The table lists formation energy, bulk modulus and transverse speed of sound for 7 crystals that contain oxygen, calculated at the MACE-MPA-0 level with MACE.

\begin{tabular}{lrrr}
\hline
crystal & formation energy (eV/atom) & bulk modulus (GPa) & transverse speed of sound (km/s) \\
\hline
Y2Tl2S3O (Pm) & -1.7522 & 31 & 1.69 \\
Zr2TeSO2 (P2\_1) & -2.2711 & 113 & 2.30 \\
Ca2HfGeO6 (Fm-3m) & -2.9137 & 171 & 3.34 \\
Sn2As2O7 (Fd-3m) & -1.2589 & 153 & 3.50 \\
ScGa2InO6 (Imm2) & -2.3478 & 165 & 3.58 \\
CsRbK2Nb4O12 (I4/mmm) & -2.5007 & 159 & 4.44 \\
ZrSi2GeO8 (Pm) & -2.5967 & 231 & 5.23 \\
\hline
\end{tabular}

- Bulk modulus and formation energy tend to move in opposite directions across the table.
- Counter to this, the formation energy of Sn2As2O7 (-1.2589 eV/atom) is higher than that of Y2Tl2S3O (-1.7522 eV/atom), although Sn2As2O7 has the higher bulk modulus (153 GPa against 31 GPa).
- Among these crystals, Sn2As2O7 shows the highest formation energy and Ca2HfGeO6 the lowest, with -1.2589 eV/atom and -2.9137 eV/atom.